Computed values: maximum zone-centre phonon frequency without LO shift and density of crystals that contain lithium

This table holds calculated maximum zone-centre phonon frequency without LO shift and density for 10 crystals that contain lithium. The method was SevenNet-0, run in SevenNet. Calculations of this kind do not show whether all these crystals can be made. Some exist only on paper.

```
crystal            max. phonon at Γ, no LO shift (cm⁻¹)  density (g/cm³)
LiInSn2O6 (R3)                                      596            6.082
LiNbSO2 (Cc)                                        863            3.886
RbLi2BiI6 (Fm-3m)                                   210            3.340
Li2VCoS4 (C2/m)                                     316            3.503
Li2TaNbS6 (R3)                                      448            3.989
Na2Li2SeO (R3m)                                     447            2.490
NaLiSO (P3m1)                                       881            1.968
KLiBi2O6 (R3m)                                      559            5.938
Li2CdSnS4 (I-42m)                                   319            3.328
LiGaF4 (R-3m)                                       552            4.129
```

Knowing the density of a crystal in this table says little about its maximum zone-centre phonon frequency without LO shift. The mean maximum zone-centre phonon frequency without LO shift is 669 cm⁻¹ for the 5 crystals that contain oxygen. It is 369 cm⁻¹ for the remaining ones. In maximum zone-centre phonon frequency without LO shift, NaLiSO leads the table with 881 cm⁻¹. RbLi2BiI6 comes last with 210 cm⁻¹.